Listed: ionisation energy, surface energy, mean nearest-neighbour distance and minimum direct gap of 12 films that contain lithium. All values were calculated with PBE in GPAW.

| crystal | crystal structure | film | ionisation energy (eV) | surface energy (J/m²) | mean nearest-neighbour distance (Å) | minimum direct gap (eV) |
|---|---|---|---|---|---|---|
| Li3PS4(100) | I-42m | 14.0 Å | 5.8 | 0.44 | 2.185 | 2.0 |
| LiBeP(100) | P4/nmm | 3.6 Å | 4.1 | 0.64 | 2.216 | 1.8 |
| Li4SiGeS6(010) | Cm | 11.8 Å | 6.0 | 0.22 | 2.245 | 2.5 |
| NaLiAl2S4(11-20) | P3m1 | 9.6 Å | 5.8 | 0.04 | 2.299 | 2.3 |
| Li3PSe4(100) | I-42m | 6.0 Å | 5.2 | 0.33 | 2.316 | 2.0 |
| LiCl(11-20) | wurtzite | 7.9 Å | 7.6 | 0.20 | 2.319 | 5.9 |
| Li3P(11-20) | P6_3/mmc | 4.2 Å | 3.1 | 0.58 | 2.421 | 0.8 |
| Li2S(110) | antifluorite | 10.1 Å | 5.4 | 0.51 | 2.429 | 3.5 |
| Li4CdP2(11-20) | R-3m | 6.6 Å | 4.2 | 0.51 | 2.436 | 1.1 |
| BaLi2Si(100) | Pmmn | 4.7 Å | 2.4 | 0.48 | 2.730 | 0.5 |
| Li3Bi(0001) | P6_3/mmc | 12.8 Å | 3.0 | 0.32 | 2.741 | 0.9 |
| LiBiI4(110) | Imma | 9.4 Å | 6.2 | 0.09 | 2.940 | 1.8 |

LiCl(11-20) has the largest minimum direct gap (5.9 eV) and BaLi2Si(100) the smallest minimum direct gap (0.5 eV). The ionisation energy and the minimum direct gap tend to increase together. Against the tendency, the minimum direct gap of LiBiI4(110) is smaller than that of Li2S(110) (1.8 eV against 3.5 eV), although LiBiI4(110) has the higher ionisation energy (6.2 eV against 5.4 eV).